### Density, mean nearest-neighbour distance and band gap for a set of crystals that contain tellurium

The density, mean nearest-neighbour distance and band gap of 14 crystals that contain tellurium were computed with GPAW, using MS2, and are shown in the following table. The mean atomic mass column needs no calculation, since it follows from the formula alone.

| crystal | structure | mean atomic mass (u) | density (g/cm³) | mean nearest-neighbour distance (Å) | band gap (eV) |
|---|---|---|---|---|---|
| HgTe | rock salt | 164.1 | 10.14 | 3.00 | 0.00 |
| Hg3Te2Se | P3m1 | 156.0 | 7.93 | 2.74 | 0.00 |
| Hg2TeSe | R3m | 151.9 | 7.92 | 2.71 | 0.00 |
| SnPbTeSe | P4/mmm | 133.1 | 7.34 | 3.10 | 0.00 |
| ZnTe | rock salt | 96.5 | 7.18 | 2.82 | 0.00 |
| Sn2Pb2TeSe2S | P4/mmm | 121.2 | 7.13 | 2.97 | 0.16 |
| SnTe | rock salt | 123.2 | 6.64 | 3.13 | 0.00 |
| ZnCdHgTe3 | P3m1 | 126.9 | 6.57 | 2.72 | 0.40 |
| MgCdTe2 | P-3m1 | 98.0 | 6.09 | 2.98 | 0.18 |
| Cd3Te2Se | P3m1 | 111.9 | 5.76 | 2.73 | 0.63 |
| Cd2TeSe | R3m | 107.8 | 5.73 | 2.69 | 0.55 |
| AlGaAg2Te4 | I-4 | 102.9 | 5.72 | 2.66 | 1.04 |
| MgTe | NiAs type | 76.0 | 4.86 | 2.96 | 1.12 |
| K2Te | antifluorite | 68.6 | 2.53 | 3.53 | 2.66 |

In most cases, the crystals with a larger band gap are those with a lower density. One exception is Sn2Pb2TeSe2S. Its band gap is larger than that of SnTe (0.16 eV against 0.00 eV), and still its density, at 7.13 g/cm³, is higher than that of SnTe, at 6.64 g/cm³.

These calculations say nothing about whether all of the crystals can be made, and several of them exist only on paper.